# Crystals of space group C2/m that contain bromine: band gap and formation energy

The table below gives the band gap and formation energy of 13 crystals of space group C2/m that contain bromine, calculated with PBE+D3(BJ) in the unnamed plane-wave code. Of the quantities tabulated, only the mean atomic mass is obtained from the formula rather than calculated.

| crystal | band gap (eV) | formation energy (eV/atom) | mean atomic mass (u) |
|---|---|---|---|
| Ti3Br2Cl4F6 | 0.9 | −2.4084 | 37.28 |
| Ti3Br4Cl2F6 | 0.7 | −2.3669 | 43.21 |
| NbS2Br2 | 1.3 | −1.0412 | 63.37 |
| LiAsBr4 | 1.9 | −1.0124 | 66.91 |
| CuBr2 | 0.0 | −0.4508 | 74.45 |
| NbSe2Br2 | 0.6 | −0.8714 | 82.13 |
| NbBr4 | 0.8 | −1.1286 | 82.50 |
| Sb4As3Br3 | 0.0 | −0.2247 | 95.15 |
| IrBr3 | 1.4 | −0.4811 | 107.98 |
| Sb7Br3 | 0.0 | −0.0596 | 109.20 |
| BiBr | 0.5 | −0.6150 | 144.44 |
| Bi2IBr | 0.5 | −0.5570 | 156.19 |
| Bi7Br3 | 0.0 | −0.1870 | 170.26 |

The formation energy and the band gap broadly move in opposite directions: entries whose formation energy is higher mostly have a band gap that is smaller. An exception is IrBr3 compared with Ti3Br4Cl2F6: although the formation energy of IrBr3 is higher (−0.4811 eV/atom against −2.3669 eV/atom), its band gap is larger (1.4 eV against 0.7 eV). The comparison of LiAsBr4 with Ti3Br2Cl4F6 gives a further counter-example. The formation energy of LiAsBr4 is higher (−1.0124 eV/atom versus −2.4084 eV/atom), yet its band gap is larger, at 1.9 eV as opposed to 0.9 eV.